# Films that contain sodium and their calculated band gap, electron affinity and ionisation energy

Listed here are 12 films that contain sodium together with their band gap, electron affinity and ionisation energy, which were computed with PBE+D3(BJ) using VASP 6.6.1. Each structure entered these calculations after a prior relaxation with PBEsol.

```
crystal          crystal structure                     film  band gap (eV)  electron affinity (eV)  ionisation energy (eV)
Na3PS4(001)                  I-43m                    6.9 Å           2.68                     3.3                   5.963
Na3LiS4(11-20)               P-6m2                    6.5 Å           1.26                     2.9                   4.168
Na3Ag2I5(110)                    –  11 Å, Ag at the surface           1.81                     4.4                   6.216
NaBiS2(11-20)                 R-3m                    8.0 Å           1.85                     2.9                   4.742
NaZnAs(100)                 P4/nmm                   10.3 Å           0.20                     3.5                   3.663
Na3Ag2Cl5(010)                Immm                   11.0 Å           2.16                     3.0                   5.136
NaLiAl2Se4(110)             C222_1                   13.2 Å           2.45                     3.0                   5.461
KNaLi2Te2(110)                Pmma                    7.0 Å           1.78                     2.6                   4.419
NaZnP(100)                  P4/nmm                    6.0 Å           0.47                     3.4                   3.825
Na3AlP2(001)                  Ibam                    9.0 Å           1.05                     2.9                   3.957
NaI(110)                         –  11 Å, Na at the surface           3.19                     2.3                   5.537
Na2BrCl(110)                P4/mmm                    8.7 Å           4.66                     1.9                   6.534
```

At one end of the range stands Na2BrCl(110), whose ionisation energy of 6.534 eV is the highest in the table, and at the other end NaZnAs(100), with 3.663 eV. There is a general tendency for the ionisation energy to be higher in crystals whose band gap is larger.

The tendency does not hold for every pair. NaLiAl2Se4(110) has the larger band gap (2.45 eV against 1.81 eV for Na3Ag2I5(110)), yet its ionisation energy of 5.461 eV is lower than that of Na3Ag2I5(110), at 6.216 eV. Similar band gaps, 1.81 eV for Na3Ag2I5(110) and 1.78 eV for KNaLi2Te2(110), go here with distinctly different ionisation energies, 6.216 eV and 4.419 eV.